Using UPET at the PET-MAD-S 1.6 level, we obtain the elastic constant C13, elastic constant C11 and formation energy for 13 crystals of space group I4/mcm. The table below summarizes them.

| crystal | C13 (GPa) | C11 (GPa) | formation energy (eV/atom) |
|---|---|---|---|
| NaGaTe2 | 9.89 | 32.7 | -0.74 |
| RuSn2 | 78.26 | 202.2 | -0.09 |
| GaHgTe2 | 20.28 | 14.1 | -0.17 |
| KClF4 | 20.35 | 29.9 | -1.55 |
| Al5Pt | 70.81 | 206.5 | -0.47 |
| Th2Zn | 46.42 | 100.3 | -0.25 |
| KHBr2 | 7.17 | 28.9 | -1.24 |
| Ga2Pd | 76.76 | 130.8 | -0.40 |
| Th2Sn | 50.70 | 98.9 | -0.54 |
| V4MoSi3 | 89.13 | 409.2 | -0.56 |
| Al5Cu | 67.68 | 147.0 | -0.04 |
| Hf2Rh | 83.93 | 184.8 | -0.62 |
| RuGe2 | 90.05 | 212.9 | -0.09 |

V4MoSi3 shows the highest elastic constant C11 in the table (409.2 GPa), while GaHgTe2 shows the lowest (14.1 GPa). The elastic constant C13 and the elastic constant C11 largely move together: where the elastic constant C13 is higher, the elastic constant C11 is usually higher too. One exception concerns Hf2Rh and Al5Pt: Hf2Rh has the higher elastic constant C13, 83.93 GPa compared with 70.81 GPa, but its elastic constant C11, 184.8 GPa, is lower than the 206.5 GPa of Al5Pt. The elastic constant C13 hardly separates V4MoSi3 from RuGe2 (89.13 GPa against 90.05 GPa), but the elastic constant C11 does: 409.2 GPa for V4MoSi3, 212.9 GPa for RuGe2.